**Crystals that contain calcium: band gap and volume per atom**

Here we look at 9 crystals that contain calcium. For each one, the table gives the band gap and volume per atom, calculated with AM05 using Quantum ESPRESSO 7.5.

\begin{tabular}{lrr}
\hline
crystal & band gap (eV) & volume per atom (Å³) \\
\hline
CaCdAu2 (Heusler) & 0.000 & 20.4 \\
Ca6SiGeO2 (P4/mmm) & 0.000 & 20.5 \\
Ca2AuBrO2 (R-3m) & 2.894 & 19.7 \\
CaSnO3 (cubic perovskite) & 1.560 & 13.1 \\
CaMgAsI (Pmm2) & 1.106 & 36.4 \\
Ca4TeSe3 (Pm-3m) & 1.800 & 27.0 \\
Ca3SiO (Pm-3m) & 0.000 & 20.4 \\
CaCdPd2 (Heusler) & 0.000 & 18.4 \\
Ca3SbAs (Pm-3m) & 0.396 & 32.1 \\
\hline
\end{tabular}

In this table, the band gap and the volume per atom do not seem to be related in any clear way. On average, the volume per atom is 18.4 Å³ for the 4 crystals that contain oxygen and 26.9 Å³ for all the others.